Crystals of two elements: density of states near the Fermi level and Fermi velocity

For 9 crystals of two elements, the density of states near the Fermi level and Fermi velocity below were calculated with WC in FLEUR. A separate method, r2SCAN, was used to relax the structures first. The mean atomic mass is not a calculated result. It follows from the formula.

```
crystal   structure  mean atomic mass (u)  DOS within 0.2 eV of the Fermi level (states/eV per atom)  mean Fermi velocity (×10⁵ m/s)
CrB2         P6/mmm                    25                                                       0.75                           2.906
Co3Pt    Cu3Au type                    93                                                       1.22                           3.226
AlMo2        I4/mmm                    73                                                       0.82                           3.314
CuIr           Cmmm                   128                                                       1.08                           3.836
ZrCu         P4/nmm                    77                                                       0.60                           4.832
NiHg2        P4/mmm                   153                                                       0.55                           5.675
AlP       NiAs type                    29                                                       0.16                           6.170
HgTe      rock salt                   164                                                       0.61                           8.057
SiGe      NiAs type                    50                                                       0.34                          11.680
```

- Crystals with a higher Fermi velocity mostly have a lower density of states near the Fermi level.
- CuIr and CrB2 go against it. Although the Fermi velocity of CuIr (3.836 ×10⁵ m/s) is higher than that of CrB2 (2.906 ×10⁵ m/s), its density of states near the Fermi level (1.08 states/eV per atom) is higher than the 0.75 states/eV per atom of CrB2.
- The tendency fails for HgTe and NiHg2 too. With 8.057 ×10⁵ m/s against 5.675 ×10⁵ m/s, the Fermi velocity of HgTe is higher, yet its density of states near the Fermi level, 0.61 states/eV per atom, is higher than the 0.55 states/eV per atom found for NiHg2.
- At 11.680 ×10⁵ m/s, the Fermi velocity of SiGe is the highest. At 2.906 ×10⁵ m/s, that of CrB2 is the lowest.